Here you will find calculated values of the minimum direct gap, electron affinity and ionisation energy for 13 films with (110) faces. The calculations were done with HSE06@PBE in GPAW. The geometries were not relaxed with the method used for the values here, but with r2SCAN.

```
crystal        crystal structure    film  minimum direct gap (eV)  electron affinity (eV)  ionisation energy (eV)
SrF2(110)               fluorite  12.2 Å                      7.5                   0.791                    8.26
Rb2SiF6(110)               Fm-3m  12.2 Å                      8.7                   1.137                    9.87
SrCl2(110)              fluorite  22.0 Å                      5.9                   1.276                    7.15
LaSO(110)                   Cmce  10.7 Å                      3.0                   1.332                    4.23
SrCaOsH6(110)              F-43m  10.4 Å                      3.1                   1.704                    4.76
SrCaTe2(110)              P4/mmm  19.4 Å                      2.6                   2.391                    4.99
AlN(110)             zinc blende  20.1 Å                      4.2                   2.469                    6.56
GaP(110)             zinc blende   7.7 Å                      2.6                   3.883                    5.81
NbRuSb(110)         half-Heusler   8.7 Å                      0.6                   3.925                    4.43
CdSe(110)            zinc blende   6.6 Å                      2.2                   3.960                    6.19
CdSnP2(110)                I-42d   6.3 Å                      1.3                   4.566                    5.70
ZnO(110)             zinc blende   9.7 Å                      2.8                   4.622                    7.40
SnO2(110)                 rutile   6.8 Å                      2.7                   6.394                    9.11
```

The minimum direct gap and the electron affinity tend to run in opposite directions here: a larger minimum direct gap usually comes with a smaller electron affinity. Not every pair follows the trend. SnO2(110), whose minimum direct gap is larger than that of NbRuSb(110) (2.7 eV versus 0.6 eV), has an electron affinity of 6.394 eV, which is larger than the 3.925 eV found for NbRuSb(110). The mean electron affinity is 1.540 eV for the 4 crystals that contain strontium and 3.588 eV for all the others. SnO2(110) has the largest electron affinity in this set, 6.394 eV, while SrF2(110) has the smallest, 0.791 eV.